**Electron affinity and minimum direct gap of films that contain oxygen**

Calculated values of electron affinity and minimum direct gap are given for 19 films that contain oxygen. All calculations were carried out in the unnamed plane-wave code at the HSE03 level. Relaxed structures from PBEsol served as input for the calculations reported here.

```
crystal           crystal structure                    film  electron affinity (eV)  minimum direct gap (eV)
KLaTi2O6(100)                 I-42m                   5.5 Å                   1.392                     4.49
HfO2(100)                  P4_2/nmc                   7.1 Å                   1.532                     5.15
Y2Si2O7(110)                   C2/m                  16.1 Å                   1.667                     5.61
Y2Hf2O7(010)                   C2/m                  14.1 Å                   1.741                     4.90
TaAlO4(001)                    C2/m                  18.4 Å                   2.590                     5.31
ZrSeO(001)                    P2_13                  11.6 Å                   2.737                     2.24
ScZnGaO4(11-20)                 R3m                   6.5 Å                   2.937                     4.16
ZrTiO4(100)                  Pmn2_1                   7.8 Å                   3.007                     5.26
AlBiO3(11-20)                   R-3                   7.6 Å                   3.079                     3.65
MgCdO2(10-10)                  R-3m                   5.4 Å                   3.286                     1.34
YNbO4(100)                     P2_1                  15.3 Å                   3.948                     3.83
ScInO3(11-20)                   R3c                   5.4 Å                   4.142                     3.16
Ta2O5(010)                     Cmmm                  13.0 Å                   4.385                     3.16
ZnCdO2(11-20)                  P3m1                   6.8 Å                   4.469                     2.07
NbVO5(010)                       Cm                   5.5 Å                   4.518                     3.15
SiGeO4(010)                    Cmmm                  15.3 Å                   4.885                     3.89
Li2NbBiO6(11-20)                R-3                   5.2 Å                   5.280                     2.44
TiO2(110)                         –  10 Å, O at the surface                   5.717                     2.65
SnO2(010)                      Pbca                   9.7 Å                   6.200                     3.08
```

At the upper end of the range of minimum direct gap lies Y2Si2O7(110) with 5.61 eV. At the lower end lies MgCdO2(10-10) with 1.34 eV. A tendency is seen for the minimum direct gap to be smaller where the electron affinity is larger.

Against this tendency, the minimum direct gap of SiGeO4(010) (3.89 eV) is larger than that of ZrSeO(001) (2.24 eV), even though the electron affinity of SiGeO4(010) (4.885 eV) is larger than that of ZrSeO(001) (2.737 eV). When the table is divided into the 3 crystals that contain yttrium and the rest, mean values of the minimum direct gap of 4.78 eV and 3.45 eV are found.